Crystals of space group P6_3/mmc compared by mean nearest-neighbour distance and formation energy

The values below are calculated with PBE in VASP and cover the mean nearest-neighbour distance and formation energy of 9 crystals of space group P6_3/mmc.

| crystal | mean nearest-neighbour distance (Å) | formation energy (eV/atom) |
|---|---|---|
| CsCaCl3 | 2.954 | -2.28 |
| CaHBr | 2.560 | -1.31 |
| TaSnS2 | 2.576 | -0.85 |
| ScSb | 2.901 | -0.73 |
| RbLiTe2 | 3.097 | -0.68 |
| Na3Bi | 3.197 | -0.39 |
| TiMn2 | 2.469 | -0.30 |
| V3Ga | 2.631 | -0.09 |
| LiSiPb | 2.934 | 0.15 |

Knowing the mean nearest-neighbour distance of a crystal here says little about its formation energy. With 3.197 Å, Na3Bi tops the table in mean nearest-neighbour distance, and TiMn2 comes last with 2.469 Å.